**Results for crystals of space group P3m1: mean nearest-neighbour distance and density**

For 8 crystals of space group P3m1, I calculated the mean nearest-neighbour distance and density with PBEsol in GPAW, and the results are in the table below.

| crystal | mean nearest-neighbour distance (Å) | density (g/cm³) |
|---|---|---|
| Sc2AsN | 2.221 | 3.79 |
| Mg2Zn3HgS6 | 2.367 | 4.14 |
| Si5Sn6C | 2.457 | 4.81 |
| Al2NiCu | 2.463 | 5.56 |
| Cd7HgTe2S6 | 2.553 | 5.55 |
| MgHgTeSe | 2.650 | 5.80 |
| Li2Ga2HgAs | 2.665 | 6.27 |
| LaLuSc2Se6 | 2.770 | 5.91 |

There is a tendency for a higher density to come with a larger mean nearest-neighbour distance. Al2NiCu doesn't follow this. Its density is higher than that of Cd7HgTe2S6 (5.56 g/cm³ against 5.55 g/cm³), yet its mean nearest-neighbour distance, 2.463 Å, is smaller than the 2.553 Å of Cd7HgTe2S6.